## Table of band gaps for crystals of space group Pmn2_1

Below are 17 crystals of space group Pmn2_1 with their band gaps. The values come from calculations with HSE06, run in VASP 6.6.1. The crystal structures used here were relaxed beforehand with PBEsol. Unlike the other values, the mean atomic mass follows directly from the formula.

| crystal | mean atomic mass (u) | band gap (eV) |
|---|---|---|
| AlHO2 | 15.00 | 8.0 |
| GaHO2 | 25.68 | 5.3 |
| HfTiO4 | 48.39 | 5.0 |
| SnSiO4 | 35.13 | 3.9 |
| InHO2 | 36.96 | 3.7 |
| Zn2SeS | 60.45 | 2.8 |
| Ag3PS4 | 60.35 | 2.3 |
| Ga3As2P | 65.00 | 1.9 |
| GaAlAs2 | 61.64 | 1.8 |
| CdPbS2 | 95.93 | 1.8 |
| CdCu2SiSe4 | 72.93 | 1.6 |
| AlCuS2 | 38.66 | 1.3 |
| OsTeSe | 132.27 | 1.2 |
| CuBiPCl | 84.74 | 0.9 |
| SiGe3 | 61.49 | 0.8 |
| Ni4SiGe | 55.91 | 0.0 |
| TaBiTe4 | 150.05 | 0.0 |

Most pairs of crystals follow one pattern. The one with the higher mean atomic mass has the smaller band gap. This does not hold for CdPbS2 and Ni4SiGe. CdPbS2 has the higher mean atomic mass of the two, 95.93 u against 55.91 u. Its band gap of 1.8 eV is larger than the 0.0 eV of Ni4SiGe. Zn2SeS against AlCuS2 is a further exception. For Zn2SeS the mean atomic mass is 60.45 u, for AlCuS2 it is 38.66 u, so Zn2SeS has the higher mean atomic mass. The band gap of Zn2SeS is 2.8 eV, which is larger than 1.3 eV. The band gap falls steadily in the series AlHO2 8.0 eV, GaHO2 5.3 eV, InHO2 3.7 eV, in which one element moves down its group.